Point defects in crystals that contain selenium and their computed maximum gap near the Fermi level and outward shift of the neighbours

This table covers 11 point defects in crystals that contain selenium. The columns give maximum gap near the Fermi level and outward shift of the neighbours, calculated with PBE using VASP.

| crystal | crystal structure | defect | max. gap near the Fermi level (eV) | mean outward shift of neighbours (Å) |
|---|---|---|---|---|
| Pb4TeSeS2 | P2/m | Pb vacancy (next to 3 S, 1 Se and 2 Te), cell of 31 atoms | 0.53 | 0.027 |
| TeSe5 | P1 | Se vacancy (site 1 of 5), cell of 29 atoms | 0.35 | -0.149 |
| Zn5TeSeS3 | R3m | Se-on-S antisite (site 3 of 3), cell of 30 atoms | 0.27 | 0.089 |
| BiSbTe2Se | – | Se vacancy, sheet, cell of 34 atoms | 0.53 | -0.070 |
| CdPbTeSe | R3m | Pb vacancy, −0.5% biaxial strain in the (0001) plane, cell of 27 atoms | 0.62 | 0.099 |
| RbLuSe2 | R-3m | Lu vacancy, cell of 27 atoms | 2.19 | 0.141 |
| Cs2Ni3Se4 | Fmmm | Ni-on-Se antisite, cell of 36 atoms | 0.54 | 0.119 |
| MgH2SeO5 | C2/c | Mg-on-Se antisite, cell of 36 atoms | 2.00 | 0.278 |
| Bi2Sb2Te4SeS | – | Te vacancy (site 4 of 4), sheet, cell of 19 atoms | 0.31 | -0.076 |
| Hg2SeS | P3m1 | Se vacancy, −3% biaxial strain in the (0001) plane, cell of 35 atoms | 0.21 | -0.322 |
| Zn4Te2SeS | P3m1 | Te vacancy (site 1 of 2), cell of 31 atoms | 0.66 | -0.106 |

The largest maximum gap near the Fermi level belongs to the Lu vacancy in RbLuSe2. The smallest belongs to the Se vacancy in Hg2SeS. The outward shift of the neighbours and the maximum gap near the Fermi level tend to rise together. One exception involves the Se-on-S antisite in Zn5TeSeS3 and the Te vacancy in Zn4Te2SeS. Of the two, the Se-on-S antisite in Zn5TeSeS3 has the larger outward shift of the neighbours, 0.089 Å to -0.106 Å. Its maximum gap near the Fermi level, at 0.27 eV, is smaller than the 0.66 eV of the Te vacancy in Zn4Te2SeS. Averaged over the 7 crystals that contain tellurium, the maximum gap near the Fermi level is 0.47 eV. The remaining crystals give 1.24 eV.